# Calculated values of density, lattice parameter a and Poisson's ratio for crystals with the antifluorite structure

We calculate the density, lattice parameter a and Poisson's ratio of 12 crystals with the antifluorite structure with PET-OMAD-S in UPET, and the table below gives the results.

| crystal | density (g/cm³) | a (Å) | Poisson's ratio |
|---|---|---|---|
| Mg2Si | 2.02 | 6.32 | 0.186 |
| Be2B | 2.02 | 4.56 | 0.131 |
| K2O | 2.46 | 6.33 | 0.320 |
| Li2Se | 2.93 | 5.95 | 0.214 |
| Mg2Ge | 3.13 | 6.36 | 0.207 |
| Mg2Sn | 3.63 | 6.74 | 0.292 |
| Ca2Pb | 4.48 | 7.53 | 0.283 |
| Al2Pd | 5.21 | 5.89 | 0.337 |
| Mg2Pb | 5.34 | 6.83 | 0.235 |
| In2Cd | 7.13 | 6.83 | 0.441 |
| Al2Au | 7.70 | 6.00 | 0.340 |
| Ga2Au | 9.94 | 6.08 | 0.434 |

We see Poisson's ratio and density move together in most rows: a crystal with a higher Poisson's ratio usually has a higher density. The tendency does not hold for K2O and Mg2Pb. Although K2O has the higher Poisson's ratio of the two, 0.320 against 0.235, its density of 2.46 g/cm³ is lower than the 5.34 g/cm³ of Mg2Pb. Down one group, the Poisson's ratio follows no single direction: Mg2Si 0.186, Mg2Ge 0.207, Mg2Sn 0.292, Mg2Pb 0.235.